### Outward shift of the neighbours and defect formation energy of point defects in crystals that contain niobium

Listed below are the outward shift of the neighbours and defect formation energy of 16 point defects in crystals that contain niobium. The values were calculated with UPET at the PET-OMAD-S level.

```
crystal,crystal structure,defect,mean outward shift of neighbours (Å),defect formation energy (eV)
TiTaNb2C4,P4mm,"Ti vacancy, cell of 31 atoms",0.04,6.25
Ti3NbSi2C2,Pmm2,"Ti vacancy (site 1 of 3), cell of 31 atoms",0.18,3.50
NbSi2,I4/mmm,"Nb vacancy, cell of 26 atoms",0.02,2.63
NbAlRu2,Heusler,"Ru vacancy, cell of 31 atoms",-0.06,2.52
Nb2AlC,P6_3/mmc,"C vacancy, cell of 31 atoms",0.01,2.50
TaNbN2,P-3m1,"Ta vacancy, cell of 35 atoms",0.07,2.20
TiTaNbAl9,Fmm2,"Al vacancy (next to 8 Al, 1 Nb, 2 Ta and 1 Ti), cell of 35 atoms",-0.02,2.05
Ta2NbAl9,C2/m,"Ta vacancy, cell of 23 atoms",-0.03,1.94
TiNbSi4,Amm2,"Nb-on-Si antisite (site 4 of 4), cell of 30 atoms",0.08,1.60
ZrHfNbN3,I4mm,"Nb-on-Hf antisite, cell of 30 atoms",0.02,1.58
NbPS,Immm,"P vacancy, cell of 29 atoms",0.01,1.55
TiTaNbC3,Imm2,"Nb-on-Ti antisite, cell of 30 atoms",0.03,0.88
TaNb2C3,I4/mmm,"C vacancy (next to 2 Nb and 4 Ta), cell of 29 atoms",0.08,0.29
Ta2NbC3,P-3m1,"C vacancy (next to 3 Nb and 3 Ta), cell of 23 atoms",0.06,0.25
TaNb3P4,Cm,"Ta-on-Nb antisite (site 2 of 3), cell of 24 atoms",0.00,0.13
TaNbWP3,P3m1,"Nb-on-Ta antisite, cell of 24 atoms",0.00,-0.21
```

No clear relation between defect formation energy and outward shift of the neighbours is apparent in this set. For the 3 crystals that contain phosphorus, the defect formation energy averages 0.49 eV, against 2.17 eV for all other entries. The defects considered are neutral, and the pure elements serve as reference for the exchanged atoms in their energies.